## Outward shift of the neighbours, maximum shift of a host atom and gap between filled and empty levels across point defects in crystals that contain magnesium

The following table gathers the outward shift of the neighbours, maximum shift of a host atom and gap between filled and empty levels of 11 point defects in crystals that contain magnesium. All values come from calculations with PBE, carried out in VASP.

```
crystal	crystal structure	defect	mean outward shift of neighbours (Å)	max. shift of a host atom (Å)	gap between filled and empty levels (eV)
Mg3Zn2O5	R-3m	Mg-on-Zn antisite, cell of 40 atoms	-0.028	0.03	2.8
Mg5Zn3O8	C2/m	O vacancy (site 3 of 4), cell of 31 atoms	-0.066	0.29	1.6
MgZnO2	P3m1	O vacancy (next to 1 Mg and 3 Zn), cell of 31 atoms	-0.090	0.15	1.5
Mg2ZnCdO4	P3m1	O vacancy (next to 3 Cd and 1 Mg), cell of 31 atoms	-0.039	0.64	1.3
MgZn3Te4	P-43m	Zn-on-Mg antisite, cell of 32 atoms	-0.099	0.10	1.2
MgF2	P4_2/mnm	F vacancy, −1.6% biaxial strain in the (001) plane, cell of 23 atoms	-0.002	0.02	0.6
Mg3CdS4	Pm-3m	S vacancy (next to 6 Mg), cell of 31 atoms	-0.004	0.02	0.0
SrMgTeSe	R3m	Mg vacancy, cell of 27 atoms	0.169	0.24	0.0
MgCd2O3	P-3m1	Mg vacancy, cell of 23 atoms	0.188	0.19	0.0
Mg3ZnO4	Cmmm	Mg vacancy (site 1 of 2), cell of 31 atoms	0.131	0.15	0.0
MgO	rock salt	Mg vacancy, cell of 53 atoms	0.112	0.11	0.0
```

In most cases, a crystal with a larger outward shift of the neighbours has a smaller gap between filled and empty levels, though this should be read as a tendency rather than a strict rule. The Mg-on-Zn antisite in Mg3Zn2O5 is one case that doesn't fit. Its outward shift of the neighbours of -0.028 Å is larger than the -0.099 Å of the Zn-on-Mg antisite in MgZn3Te4. Its gap between filled and empty levels of 2.8 eV is larger than the 1.2 eV of the Zn-on-Mg antisite in MgZn3Te4. The outward shift of the neighbours ranges from -0.099 Å for the Zn-on-Mg antisite in MgZn3Te4 up to 0.188 Å for the Mg vacancy in MgCd2O3.